So we have 17 films with (010) faces. For each, the table shows the band gap and ionisation energy, calculated with PBE0@PBE. The code was GPAW 26.7.0. Before these runs, the structures had already been relaxed, using PBE.

| crystal | crystal structure | film | band gap (eV) | ionisation energy (eV) |
|---|---|---|---|---|
| YNbO4(010) | C2/c | 16.6 Å | 6.111 | 8.7 |
| Sr2HfO4(010) | Pbam | 5.2 Å | 4.650 | 5.7 |
| InAlN2(010) | Pmc2_1 | 11.6 Å | 2.661 | 6.3 |
| HfO2(010) | P2_1/c | 5.2 Å | 4.196 | 5.5 |
| ZnCd2Te2S(010) | Cm | 8.8 Å | 3.052 | 6.5 |
| MgZnCd2Te4(010) | Cm | 6.9 Å | 3.089 | 6.2 |
| Li3Zn2SbO6(010) | C2/m | 13.7 Å | 4.799 | 7.5 |
| Ga4Se5S(010) | – | 12 Å, S at the surface | 2.856 | 6.5 |
| ZnBe3O4(010) | Amm2 | 6.8 Å | 2.848 | 6.1 |
| Na2Te(010) | Pnma | 9.6 Å | 3.023 | 5.1 |
| SrMgF4(010) | Cmc2_1 | 14.7 Å | 9.203 | 10.2 |
| TaAlO4(010) | Pbcn | 11.4 Å | 5.995 | 8.7 |
| MgBe3O4(010) | Cm | 7.1 Å | 6.289 | 7.6 |
| Al2GaP3(010) | Imm2 | 5.8 Å | 1.878 | 6.4 |
| Al3BP4(010) | Cm | 3.7 Å | 3.251 | 6.6 |
| Si2GeN4(010) | P2_1/m | 6.0 Å | 3.559 | 7.4 |
| Ge5Te3SeS(010) | Cm | 4.1 Å | 2.069 | 5.5 |

The ionisation energy runs from 5.1 eV for Na2Te(010) up to 10.2 eV for SrMgF4(010). Put the ionisation energy next to the band gap. Mostly, when one goes up, so does the other. The trend isn't perfect. Compare Ga4Se5S(010) with HfO2(010). Ionisation energy: 6.5 eV and 5.5 eV. Band gap: 2.856 eV and 4.196 eV. So Ga4Se5S(010) has the higher ionisation energy, but its band gap is smaller.